Below are 19 films that contain lead. Their work function and density of states near the Fermi level were calculated using PBE as implemented in Quantum ESPRESSO 7.5.

| crystal | crystal structure | film | work function (eV) | DOS within 0.2 eV of the Fermi level (states/eV per atom) |
|---|---|---|---|---|
| BaPb(010) | Cmcm | 6.5 Å | 2.1 | 0.281 |
| Li2Ag3Pb5(110) | – | 13 Å, Li at the surface | 3.6 | 0.346 |
| HfVPb(001) | – | 7 Å, Pb at the surface | 3.7 | 1.476 |
| Sr2Ag2PbAs(11-20) | P-6m2 | 9.4 Å | 3.7 | 0.678 |
| AuSn2Pb2(100) | Aea2 | 6.9 Å | 3.8 | 0.538 |
| LaAl2Pb2(10-11) | P-3m1 | 3.6 Å | 3.8 | 0.911 |
| LiCuPb(11-20) | P6_3/mmc | 4.7 Å | 3.9 | 0.567 |
| Mg3Cd2Pb(110) | – | 8 Å, Pb at the surface | 3.9 | 0.333 |
| PbBi(110) | P4/mmm | 15.0 Å | 3.9 | 0.645 |
| MgPb(001) | C2/m | 5.4 Å | 4.0 | 0.583 |
| Ga9SnPb2(010) | – | 8 Å, Pb at the surface | 4.0 | 0.259 |
| WPb2(0001) | P6_222 | 12.7 Å | 4.1 | 0.820 |
| Ti9SnPb2(0001) | – | 7 Å, Pb at the surface | 4.1 | 1.306 |
| Pb2PF(11-20) | R-3m | 6.2 Å | 4.2 | 0.279 |
| KPb2(110) | – | 11 Å, Pb at the surface | 4.3 | 1.371 |
| Ge5Pb(110) | C2/m | 8.0 Å | 4.3 | 0.300 |
| Pd2PbAs2(100) | P4/nmm | 4.4 Å | 4.4 | 0.465 |
| Si4GePb(11-20) | P3m1 | 6.1 Å | 4.5 | 0.297 |
| Ge2SnPb(11-20) | P3m1 | 6.7 Å | 4.7 | 0.497 |

The work function ranges from 2.1 eV for BaPb(010) to 4.7 eV for Ge2SnPb(11-20). In this table there is no clear relation between work function and density of states near the Fermi level. The mean work function is 4.5 eV for the 3 crystals that contain germanium and 3.8 eV for the others.